### Work function and density of states near the Fermi level, computed for films with (001) faces

This table covers 17 films with (001) faces. Their work function and density of states near the Fermi level were calculated with PBE using VASP. Relaxed structures served as input, obtained beforehand with PBEsol.

```json
[
  {"crystal": "Ni2Pt(001)", "crystal structure": "Immm", "film": "15.5 Å", "work function (eV)": 4.6, "DOS within 0.2 eV of the Fermi level (states/eV per atom)": 1.6},
  {"crystal": "Fe(001)", "crystal structure": "bcc", "film": "12.9 Å", "work function (eV)": 3.9, "DOS within 0.2 eV of the Fermi level (states/eV per atom)": 1.2},
  {"crystal": "Co(001)", "crystal structure": "fcc", "film": "3.5 Å", "work function (eV)": 4.6, "DOS within 0.2 eV of the Fermi level (states/eV per atom)": 1.1},
  {"crystal": "Ni4Mo(001)", "crystal structure": "I4/m", "film": "5.3 Å", "work function (eV)": 4.7, "DOS within 0.2 eV of the Fermi level (states/eV per atom)": 1.1},
  {"crystal": "Ti2N(001)", "crystal structure": "rutile", "film": "6.0 Å", "work function (eV)": 3.2, "DOS within 0.2 eV of the Fermi level (states/eV per atom)": 1.1},
  {"crystal": "Mo(001)", "crystal structure": "bcc", "film": "11.0 Å", "work function (eV)": 3.9, "DOS within 0.2 eV of the Fermi level (states/eV per atom)": 1.0},
  {"crystal": "IrO2(001)", "crystal structure": "–", "film": "10 Å, Ir at the surface", "work function (eV)": 4.9, "DOS within 0.2 eV of the Fermi level (states/eV per atom)": 0.7},
  {"crystal": "Pd4Se(001)", "crystal structure": "P-42_1c", "film": "11.3 Å", "work function (eV)": 4.7, "DOS within 0.2 eV of the Fermi level (states/eV per atom)": 0.6},
  {"crystal": "Al2CoNi(001)", "crystal structure": "P2_1", "film": "9.1 Å", "work function (eV)": 4.4, "DOS within 0.2 eV of the Fermi level (states/eV per atom)": 0.6},
  {"crystal": "HfTiSi4(001)", "crystal structure": "P2/c", "film": "8.4 Å", "work function (eV)": 4.1, "DOS within 0.2 eV of the Fermi level (states/eV per atom)": 0.5},
  {"crystal": "WSi2(001)", "crystal structure": "I4/mmm", "film": "11.7 Å", "work function (eV)": 4.5, "DOS within 0.2 eV of the Fermi level (states/eV per atom)": 0.5},
  {"crystal": "ScGe(001)", "crystal structure": "Cmcm", "film": "9.3 Å", "work function (eV)": 3.7, "DOS within 0.2 eV of the Fermi level (states/eV per atom)": 0.5},
  {"crystal": "MoSi2(001)", "crystal structure": "I4/mmm", "film": "7.8 Å", "work function (eV)": 4.4, "DOS within 0.2 eV of the Fermi level (states/eV per atom)": 0.5},
  {"crystal": "TiN(001)", "crystal structure": "rock salt", "film": "14.7 Å", "work function (eV)": 2.8, "DOS within 0.2 eV of the Fermi level (states/eV per atom)": 0.4},
  {"crystal": "Ta2NbC3(001)", "crystal structure": "Immm", "film": "9.4 Å", "work function (eV)": 4.0, "DOS within 0.2 eV of the Fermi level (states/eV per atom)": 0.4},
  {"crystal": "In4Sn(001)", "crystal structure": "–", "film": "13 Å, Sn at the surface", "work function (eV)": 3.9, "DOS within 0.2 eV of the Fermi level (states/eV per atom)": 0.4},
  {"crystal": "AlAu2(001)", "crystal structure": "I4/mmm", "film": "8.8 Å", "work function (eV)": 4.7, "DOS within 0.2 eV of the Fermi level (states/eV per atom)": 0.3}
]
```

IrO2(001) shows the largest work function in the table (4.9 eV), while TiN(001) shows the smallest (2.8 eV). No clear relation between work function and density of states near the Fermi level appears in this table. Among the 3 crystals that contain titanium, the work function averages 3.4 eV. The remaining crystals average 4.3 eV.